### Table of Poisson's ratio, band gap and bulk modulus for crystals that contain yttrium

Data: Poisson's ratio, band gap and bulk modulus of 6 crystals that contain yttrium, each value calculated in VASP with r2SCAN.

| crystal | structure | Poisson's ratio | band gap (eV) | bulk modulus (GPa) |
|---|---|---|---|---|
| YAgGe | P-62m | 0.24 | 0.0 | 91.1 |
| YN | rock salt | 0.20 | 0.6 | 170.1 |
| Y2CuAgO4 | P-6m2 | 0.37 | 2.4 | 120.9 |
| YB2C2 | P4/mbm | 0.21 | 0.0 | 183.6 |
| Y3GaN4 | R-3m | 0.33 | 1.1 | 176.3 |
| YSc2AlN4 | P2/m | 0.22 | 0.7 | 201.7 |

Crystals with a higher Poisson's ratio mostly have a larger band gap as well. YAgGe and YN run against this tendency. YAgGe has the higher Poisson's ratio, 0.24 against 0.20, but its band gap, 0.0 eV, is smaller than the 0.6 eV of YN.